We calculated minimum direct gaps for 13 crystals that contain carbon. The method was PBE and the program was GPAW. The results are collected in the table below. The atomic positions and cell shapes had already been relaxed with r2SCAN. The present calculations start from those structures. One column needs no calculation at all. The mean atomic mass comes straight from the chemical formula.

\begin{tabular}{lrr}
\hline
crystal & mean atomic mass (u) & minimum direct gap (eV) \\
\hline
CaC2 (C2/c) & 21.4 & 2.650 \\
SiSn3C4 (P-43m) & 54.0 & 1.751 \\
CaAl2C2 (P-3m1) & 23.6 & 1.867 \\
Si2CO6 (C222) & 18.2 & 6.278 \\
Ge4SnC (P2\_1) & 70.2 & 0.461 \\
Ti3SiC4 (P-43m) & 27.5 & 0.662 \\
CdCO3 (R-3c) & 34.5 & 3.776 \\
CO2 (P6\_222) & 14.7 & 6.467 \\
MgCN2 (R-3m) & 16.1 & 4.739 \\
Na2PdC2 (P-3m1) & 35.3 & 0.914 \\
Ca4CCl4 (I4/mmm) & 34.9 & 0.840 \\
Si7SnC8 (Cm) & 25.7 & 1.682 \\
MgAl2C2 (P-3m1) & 20.5 & 2.974 \\
\hline
\end{tabular}

Compare the columns for mean atomic mass and minimum direct gap. Where the mean atomic mass is higher, the minimum direct gap is mostly smaller. Not every pair fits. Compare SiSn3C4 (mean atomic mass 54.0 u, minimum direct gap 1.751 eV) with Ti3SiC4 (mean atomic mass 27.5 u, minimum direct gap 0.662 eV). The mean atomic mass is higher for SiSn3C4, and yet the minimum direct gap is larger.

The 3 crystals that contain oxygen have a mean minimum direct gap of 5.507 eV. For the rest, the mean is 1.854 eV. CdCO3 has a mean atomic mass of 34.5 u and Ca4CCl4 one of 34.9 u, so the two are nearly equal in this respect. Their minimum direct gap tells a different story: 3.776 eV for CdCO3, 0.840 eV for Ca4CCl4. The minimum direct gap is largest for CO2 (6.467 eV) and smallest for Ge4SnC (0.461 eV).